Table of density, mean nearest-neighbour distance and formation energy for crystals that contain tin

Listed here are 10 crystals that contain tin with their density, mean nearest-neighbour distance and formation energy. I obtained every value from HSE06 calculations run in the unnamed code.

```
crystal,structure,density (g/cm³),mean nearest-neighbour distance (Å),formation energy (eV/atom)
Cu2AuPd6Sn3,Pmmm,11.48,2.774,-0.511
NiCuPdSn,Pmmm,10.11,2.662,-0.316
SiSn,P3m1,4.50,2.600,0.153
Re3Sn,Pm-3n,17.73,2.587,0.690
SiSnAs2,I-42d,5.13,2.501,0.109
Cu2HgSnTeSeS2,Cm,6.07,2.444,-0.346
CdCu2SnS4,I-42m,4.69,2.378,-0.546
Sr2SnO4,Cmce,5.73,2.152,-2.434
ZnSnO3,R3c,6.87,2.006,-1.585
TiSnO4,I4_1md,5.71,1.963,-2.396
```

Crystals with a larger mean nearest-neighbour distance mostly have a higher formation energy as well. Cu2AuPd6Sn3 goes against this. Its mean nearest-neighbour distance is larger than that of Re3Sn (2.774 Å against 2.587 Å), yet its formation energy is lower (-0.511 eV/atom against 0.690 eV/atom). Mean formation energy: -2.138 eV/atom for the 3 crystals that contain oxygen, -0.110 eV/atom for the rest.